This table collects calculated Debye temperature and Poisson's ratio for 10 crystals of space group Fm-3m that contain cobalt. The method throughout is MACE-MPA-0, and the program is MACE.

| crystal | elastic Debye temperature (K) | Poisson's ratio |
|---|---|---|
| TaCo6W | 464.16 | 0.2710 |
| TaNbCo6 | 469.09 | 0.2955 |
| Co21Ni2B6 | 532.02 | 0.3140 |
| MnCo6Pt | 439.65 | 0.2601 |
| Fe2Co21B6 | 566.40 | 0.2912 |
| TiVCo6N2 | 601.99 | 0.2845 |
| Co21Pt2B6 | 479.51 | 0.3318 |
| Co8CN | 551.99 | 0.2750 |
| Fe3Co | 534.82 | 0.2811 |
| ZrCoF6 | 371.83 | 0.3549 |

The highest Poisson's ratio in the table belongs to ZrCoF6 (0.3549). The lowest Poisson's ratio belongs to MnCo6Pt (0.2601). No clear connection between the Debye temperature and the Poisson's ratio can be seen in these data.